Here we have 11 point defects in crystals that contain fluorine, and for each one the table lists the gap between filled and empty levels and maximum atomic spin moment, all calculated with LDA in SIESTA 5.4.2. Before any of these calculations, the crystal structures had been relaxed with r2SCAN, which is another method.

| crystal | crystal structure | defect | gap between filled and empty levels (eV) | max. spin moment of an atom (μB) |
|---|---|---|---|---|
| SrZnSbF | P4/nmm | Zn interstitial, cell of 33 atoms | 0.00 | 0.00 |
| LiF | rock salt | F vacancy, cell of 31 atoms | 1.07 | 0.11 |
| BaLiF3 | cubic perovskite | F vacancy, cell of 39 atoms | 0.23 | 0.16 |
| SrCa2F6 | I4/mmm | 10% In | 0.21 | 0.50 |
| Cs2MgZnF6 | Fm-3m | Sb-doped, cell of 40 atoms | 0.00 | 0.58 |
| Cs2IF | P4/mbm | Te-doped, cell of 32 atoms | 0.43 | 0.72 |
| BaBrF | P4/nmm | Se-doped, cell of 24 atoms | 0.00 | 0.79 |
| BaClF | P4/nmm | Se-doped, cell of 24 atoms | 0.00 | 0.80 |
| LiHF2 | R-3m | O-doped, cell of 32 atoms | 0.00 | 0.81 |
| CaF2 | fluorite | Te-doped, cell of 24 atoms | 0.76 | 1.21 |
| KNiF3 | cubic perovskite | Tl-doped, cell of 30 atoms | 0.84 | 1.43 |

As for gap between filled and empty levels and maximum atomic spin moment, I can't see a clear link between them in these numbers.